A table of mean nearest-neighbour distance, net spin moment per atom and degree of spin polarisation near the Fermi level for crystals of space group P6/mmm

Using GPAW with PBE, the mean nearest-neighbour distance, net spin moment per atom and degree of spin polarisation near the Fermi level were calculated for 6 crystals of space group P6/mmm. The table below shows what came out. The mean atomic mass is given for reference. It follows from the formula and is not something the calculations produce.

| crystal | mean nearest-neighbour distance (Å) | mean atomic mass (u) | net moment per atom (μB) | degree of spin polarisation (%) |
|---|---|---|---|---|
| LaRu3Sn2 | 2.790 | 113.3 | 0.2 | 16.07 |
| LaFe3Sn2 | 2.771 | 90.6 | 1.0 | 18.50 |
| TiGa2 | 2.649 | 62.4 | 0.1 | 37.03 |
| YCo5 | 2.504 | 63.9 | 1.2 | 78.97 |
| CaNi5 | 2.500 | 55.6 | 0.4 | 56.27 |
| YNi5 | 2.495 | 63.7 | 0.3 | 33.36 |

The mean nearest-neighbour distance spans a range from 2.495 Å for YNi5 up to 2.790 Å for LaRu3Sn2. These are the smallest and largest values in the table. There is a tendency in the table: where the mean nearest-neighbour distance is larger, the mean atomic mass is usually higher as well. It is a tendency, not a strict law, so some crystals may not follow it. We can see an exception when we compare TiGa2 with YCo5. TiGa2 has the larger mean nearest-neighbour distance (2.649 Å against 2.504 Å), and yet its mean atomic mass of 62.4 u is lower than the 63.9 u of YCo5.